The table lists mean nearest-neighbour distance, formation energy and lattice parameter c for 7 crystals of space group P-31m, calculated with OFR2 in VASP.

| crystal | mean nearest-neighbour distance (Å) | formation energy (eV/atom) | c (Å) |
|---|---|---|---|
| Mn2N | 1.9383 | -0.44 | 4.34 |
| Cr2N | 1.9089 | -0.44 | 4.38 |
| W2N | 2.0683 | -0.13 | 4.80 |
| Mo2N | 2.0650 | -0.40 | 4.80 |
| MgZn5Te6 | 2.8503 | -0.29 | 6.59 |
| MgZnTe2 | 2.8897 | -0.52 | 6.61 |
| Mg5ZnTe6 | 2.9095 | -0.78 | 6.73 |

Mg5ZnTe6 has the largest mean nearest-neighbour distance in the table, 2.9095 Å, and Cr2N the smallest, 1.9089 Å. As a rule, the entries with larger lattice parameters c also show larger mean nearest-neighbour distances. The trend breaks for Cr2N and Mn2N. Although the lattice parameter c of Cr2N is larger, at 4.38 Å against 4.34 Å, its mean nearest-neighbour distance of 1.9089 Å is smaller than the 1.9383 Å of Mn2N.